Below are 6 crystals of space group P-6c2 that contain fluorine. Their lattice parameter c and formation energy come from calculations with PBE+U in VASP. The mean atomic mass is not a calculated result. It follows from the formula.

```
crystal     c (Å)  formation energy (eV/atom)  mean atomic mass (u)
KZn3FeF9   11.430                       -2.62                 33.00
CsBe3NiF9   9.808                       -3.27                 27.83
RbBe3NiF9   9.743                       -3.27                 24.44
KBe3CoF9    9.729                       -3.27                 21.15
KBe3NiF9    9.709                       -3.27                 21.13
NaBe3NiF9   9.676                       -3.23                 19.98
```

Sorting by mean atomic mass and sorting by lattice parameter c give the same list. Every crystal keeps its place.